For 8 crystals of space group I4/mmm that contain copper we calculated the density and formation energy with PET-OMat-S in UPET 0.3.1, and the table collects the results.

| crystal | density (g/cm³) | formation energy (eV/atom) |
|---|---|---|
| CuPt3 | 18.246 | -0.088 |
| AlCu3 | 7.310 | -0.188 |
| Ti2Cu3 | 6.833 | -0.079 |
| BaCu2S2 | 5.634 | -0.925 |
| SrCu2S2 | 5.153 | -0.906 |
| CaCu2S2 | 4.556 | -0.846 |
| MgCu2S2 | 4.535 | -0.386 |
| Al3Cu | 3.978 | -0.029 |

The density is highest for CuPt3 (18.246 g/cm³) and lowest for Al3Cu (3.978 g/cm³). The formation energy and the density seem unrelated for these crystals, at least in any way the table makes clear.